## Films with (100) faces, computed electron affinity and minimum direct gap

For 14 films with (100) faces, electron affinity and minimum direct gap were computed. The method was PBEsol, and the program was Quantum ESPRESSO. The table shows the results. These calculations start from structures relaxed with another method, PBE.

\begin{tabular}{lrrrr}
\hline
crystal & crystal structure & film & electron affinity (eV) & minimum direct gap (eV) \\
\hline
ZrO2(100) & P4\_2/nmc & 3.6 Å & 2.7 & 3.7 \\
ZrTiO4(100) & I-4m2 & 5.9 Å & 4.1 & 2.7 \\
BaCdSbF(100) & P4/nmm & 9.3 Å & 2.5 & 0.8 \\
HfO2(100) & P4\_2/nmc & 7.2 Å & 2.1 & 3.9 \\
AlIn2As3(100) & I-4m2 & 8.5 Å & 4.1 & 0.9 \\
Zr2Ti2SO7(100) & – & 8 Å, S at the surface & 4.6 & 2.7 \\
YTaO4(100) & I-4m2 & 8.0 Å & 3.1 & 3.9 \\
CO2(100) & P4\_12\_12 & 6.1 Å & 4.5 & 5.0 \\
TiSiO4(100) & Cmmm & 9.4 Å & 6.9 & 0.6 \\
In3SbP2(100) & Imm2 & 8.7 Å & 4.0 & 1.0 \\
SiO2(100) & rutile & 12.7 Å & 4.0 & 4.5 \\
Zr2Ti2SeO7(100) & – & 8 Å, Se at the surface & 4.5 & 2.5 \\
Nb2O5(100) & C2/m & 19.4 Å & 4.5 & 2.0 \\
CaSc2CO2(100) & I4/mmm & 3.9 Å & 1.8 & 0.6 \\
\hline
\end{tabular}

The electron affinity is largest for TiSiO4(100) (6.9 eV) and smallest for CaSc2CO2(100) (1.8 eV). No clear link between the minimum direct gap and the electron affinity appears here. For the 4 crystals that contain titanium, the electron affinity averages 5.0 eV. For the remaining crystals it averages 3.3 eV.